# Minimum direct gap and mean nearest-neighbour distance across sheets that contain iodine

Here are minimum direct gap and mean nearest-neighbour distance for 9 sheets that contain iodine. All values come from PBE+D3(BJ) calculations run in GPAW.

| crystal | form | minimum direct gap (eV) | mean nearest-neighbour distance (Å) |
|---|---|---|---|
| As4P3I3 | single layer | 0.37 | 2.55 |
| ZrPI | 2 layers | 0.81 | 2.70 |
| ZnAl2P2I2 | 2 layers | 1.44 | 2.41 |
| AgI | 2 layers | 1.64 | 2.90 |
| CuAgI2 | single layer | 1.69 | 2.72 |
| Hf2IBrN2 | turned 180°, I over Hf | 1.87 | 2.42 |
| PbI2 | parallel, I over a deeper I | 2.46 | 3.24 |
| CdI2 | turned 180°, I over I | 2.55 | 3.00 |
| Bi2I5Br | single layer | 2.64 | 3.02 |

Of all crystals in the table, PbI2 has the largest mean nearest-neighbour distance (3.24 Å) and ZnAl2P2I2 the smallest mean nearest-neighbour distance (2.41 Å). There is a general tendency for a larger mean nearest-neighbour distance to come with a larger minimum direct gap. Not every pair follows it. For As4P3I3 the mean nearest-neighbour distance is 2.55 Å and for ZnAl2P2I2 it is 2.41 Å, but the minimum direct gap of As4P3I3 (0.37 eV) is smaller than that of ZnAl2P2I2 (1.44 eV).